Every value in the table below is a calculated one: VASP 6.6.1 was used with LDA to obtain the effective electron mass, volume per atom and density of 10 crystals that contain aluminium.

| crystal | structure | electron mass (mₑ) | volume per atom (Å³) | density (g/cm³) |
|---|---|---|---|---|
| Al2AsP | P-4m2 | 0.3 | 21.28 | 3.1 |
| AlGaIn2P4 | Pmm2 | 0.1 | 22.23 | 4.2 |
| AlGa2InS6 | R3 | 0.1 | 18.26 | 4.3 |
| YAlN2 | P-6m2 | 0.2 | 13.53 | 4.4 |
| Li3AlGa2O6 | C2/m | 0.5 | 8.30 | 4.7 |
| KHf2AlO6 | Amm2 | 0.6 | 17.02 | 5.1 |
| ZnAlGaO4 | R3m | 0.3 | 10.06 | 5.3 |
| Y2AlInO6 | R3 | 0.4 | 11.95 | 5.8 |
| LuSc2AlO6 | R3 | 3.4 | 10.77 | 6.0 |
| Zn2AlGa2InO8 | Pm | 0.2 | 10.66 | 6.0 |

If you sort the table by volume per atom, you will find that a larger volume per atom generally means a lower density. Not every pair follows this pattern. Compare Y2AlInO6 and Li3AlGa2O6: Y2AlInO6 has the larger volume per atom, 11.95 Å³ to 8.30 Å³, and still its density, 5.8 g/cm³, is higher than the 4.7 g/cm³ of Li3AlGa2O6. Y2AlInO6 has the larger volume per atom, yet it is denser than Li3AlGa2O6. The reason lies in the mass: the atoms of Y2AlInO6 weigh 42 u on average, those of Li3AlGa2O6 only 24 u. Since density is mean atomic mass over volume per atom, this difference in mass decides the comparison. If we separate out the 6 crystals that contain oxygen, their density averages 5.5 g/cm³, against 4.0 g/cm³ for the others.

A word of caution: calculations like these say nothing about whether every crystal here can be made, and some of them are known only on paper.